## A computational survey of volume per atom and formation energy in crystals that contain germanium

Calculated values of the volume per atom and formation energy are presented for 14 crystals that contain germanium. The calculations were carried out with the unnamed plane-wave code at the PBEsol level.

| crystal | structure | volume per atom (Å³) | formation energy (eV/atom) |
|---|---|---|---|
| V3Co3Si2GeSn | Pm | 13.831 | −0.318 |
| Si4Ge5Sn2C | P3m1 | 21.552 | 0.330 |
| ZnCoGe2S4 | P4/mmm | 21.740 | 0.039 |
| Zn2Ge | cubic Laves | 16.174 | 0.177 |
| Ge5SnSe6 | Pm | 22.831 | −0.271 |
| VW4Si7Ge3 | Cm | 13.673 | −0.335 |
| Si2Ge3SnN8 | Pm | 12.393 | −0.392 |
| W2SiGe | Cmmm | 14.805 | 0.266 |
| Hf2GeSnC2 | Imm2 | 18.751 | 0.123 |
| Ge2Pb3C | P3m1 | 27.094 | 0.814 |
| NiPtGe2 | Pmc2_1 | 14.635 | −0.440 |
| Zr4GeO10 | R-3m | 10.496 | −2.981 |
| Si4Ge | C2 | 20.514 | 0.006 |
| TiPtSiGe | Pmn2_1 | 15.712 | −0.613 |

A larger volume per atom is, for the most part, accompanied by a higher formation energy. Comparing Ge5SnSe6 with W2SiGe illustrates a departure from the trend. With a volume per atom of 22.831 Å³ against 14.805 Å³, Ge5SnSe6 might be expected to follow the pattern, yet its formation energy of −0.271 eV/atom is lower than the 0.266 eV/atom found for W2SiGe. Among the 3 crystals that contain carbon, the mean volume per atom is 22.466 Å³. The remaining crystals have a mean of 16.073 Å³.